Crystals of space group I-4m2 and their calculated minimum direct gaps

The minimum direct gaps of 6 crystals of space group I-4m2 were calculated with r2SCAN+rVV10, using VASP 6.6.1, and are collected in the table. The crystal structures had been relaxed beforehand with PBE. The mean atomic mass is not a result of the calculations but follows directly from the chemical formula.

```
crystal    mean atomic mass (u)  minimum direct gap (eV)
YTaSi2O8                   37.8                     3.90
YTi2TaO8                   41.1                     3.11
YTaGe2O8                   45.3                     4.17
GaIn4P5                    68.4                     0.94
Zn4CdSe5                   76.9                     1.41
GaIn2As2P                  80.0                     0.26
```

Crystals with a larger minimum direct gap tend to have a lower mean atomic mass. YTaGe2O8 and YTaSi2O8 depart from this tendency. YTaGe2O8 has the larger minimum direct gap (4.17 eV against 3.90 eV), yet its mean atomic mass (45.3 u) is higher than that of YTaSi2O8 (37.8 u). The smallest minimum direct gap in the table is that of GaIn2As2P (0.26 eV), and the largest minimum direct gap is that of YTaGe2O8 (4.17 eV). Averaged over the 3 crystals that contain oxygen, the minimum direct gap is 3.73 eV. For the remaining crystals, the mean is 0.87 eV.